**Point defects in crystals that contain selenium: maximum shift of a host atom, defect formation energy and outward shift of the neighbours**

We used UPET 0.3.1 with PET-MAD-S 1.6+D3(BJ) to calculate the maximum shift of a host atom, defect formation energy and outward shift of the neighbours of 9 point defects in crystals that contain selenium. The table shows the values.

| crystal | crystal structure | defect | max. shift of a host atom (Å) | defect formation energy (eV) | mean outward shift of neighbours (Å) |
|---|---|---|---|---|---|
| Ga2In2Se3S | P3m1 | S-on-Se antisite (site 1 of 3), −0.5% biaxial strain in the (0001) plane, cell of 32 atoms | 0.02 | −0.30 | −0.015 |
| Sn2SeS3 | P3m1 | S-on-Se antisite (site 1 of 2), cell of 36 atoms | 0.03 | −0.33 | −0.028 |
| K2Se | antifluorite | Se vacancy, cell of 23 atoms | 0.07 | 4.83 | 0.075 |
| WSeS | P-6m2 | S vacancy, cell of 23 atoms | 0.08 | 3.94 | 0.044 |
| NaCuSe | Cmme | Na vacancy, +0.8% biaxial strain in the (110) plane, cell of 23 atoms | 0.12 | 1.74 | −0.029 |
| BaCu2Se2 | I4/mmm | Se vacancy, cell of 24 atoms | 0.30 | 3.19 | −0.299 |
| Cd4Hg2Se5S | Cm | Cd vacancy (site 1 of 4), cell of 35 atoms | 0.33 | 3.07 | −0.276 |
| InSe | R3m | In vacancy (site 2 of 2), cell of 27 atoms | 1.33 | 2.31 | −0.783 |
| GaInTeSe | – | Ga vacancy, sheet, cell of 35 atoms | 1.83 | 1.33 | −0.565 |

Where the maximum shift of a host atom is larger, the outward shift of the neighbours is usually smaller. For the Se vacancy in K2Se and the S-on-Se antisite in Ga2In2Se3S the order is not as expected. The Se vacancy in K2Se has a larger maximum shift of a host atom (0.07 Å against 0.02 Å) and a larger outward shift of the neighbours (0.075 Å against −0.015 Å). The maximum shift of a host atom is largest for the Ga vacancy in GaInTeSe and smallest for the S-on-Se antisite in Ga2In2Se3S.